Bulk modulus, transverse speed of sound and shear modulus of crystals of space group Amm2 that contain oxygen, calculated values

We report the bulk modulus, transverse speed of sound and shear modulus of 10 crystals of space group Amm2 that contain oxygen. Each value was calculated with PBEsol, as implemented in the unnamed code.

\begin{tabular}{lrrr}
\hline
crystal & bulk modulus (GPa) & transverse speed of sound (km/s) & shear modulus (GPa) \\
\hline
BaSrHf2O6 & 156.54 & 3.454 & 95.75 \\
Ba2ZrGeO6 & 124.81 & 3.494 & 80.00 \\
MgTiGeO5 & 170.38 & 4.216 & 75.05 \\
Sr2HfTiO6 & 146.62 & 3.414 & 74.12 \\
WMoO6 & 138.07 & 3.320 & 61.47 \\
ScTaPb2O6 & 119.56 & 2.426 & 52.90 \\
ZrGePb2O6 & 103.48 & 2.235 & 41.47 \\
Y3BiSe2O4 & 87.76 & 2.274 & 34.50 \\
MgZn2CdO4 & 113.65 & 2.305 & 27.31 \\
Sr2NbBiO6 & 40.06 & 1.595 & 10.59 \\
\hline
\end{tabular}

The bulk modulus is highest for MgTiGeO5 (170.38 GPa) and lowest for Sr2NbBiO6 (40.06 GPa). A higher bulk modulus is, in most cases, accompanied by a higher transverse speed of sound. Sr2HfTiO6 departs from this trend. Its bulk modulus is higher than that of Ba2ZrGeO6 (146.62 GPa against 124.81 GPa), yet its transverse speed of sound is lower (3.414 km/s against 3.494 km/s).